Calculations with PBEsol in VASP 6.6.1 gave the refractive index and Young's modulus of 10 crystals of space group R3m that contain nitrogen, which are collected in the table below.

```
crystal    long-wavelength refractive index  Young's modulus (GPa)
Y2ScInN4                               3.17                  273.0
MgSiN2                                 2.20                  208.8
ScAl2InN4                              2.74                  345.9
BaSrIN                                 2.47                   56.2
CuSeCN                                 2.24                   40.5
CsNO3                                  1.50                   12.8
Y2ScGaN4                               3.27                  210.0
LiCSN                                  1.61                   13.0
YScN2                                  2.61                   92.1
ZrSiGe4N8                              2.75                  291.7
```

No crystal in the table exceeded ScAl2InN4 in Young's modulus (345.9 GPa), and none fell below CsNO3 (12.8 GPa). The table showed a tendency for the Young's modulus to be higher in crystals where the refractive index was higher. One exception was Y2ScGaN4, whose refractive index of 3.27 was higher than the 2.74 of ScAl2InN4, while its Young's modulus, 210.0 GPa, was lower than that of ScAl2InN4, 345.9 GPa.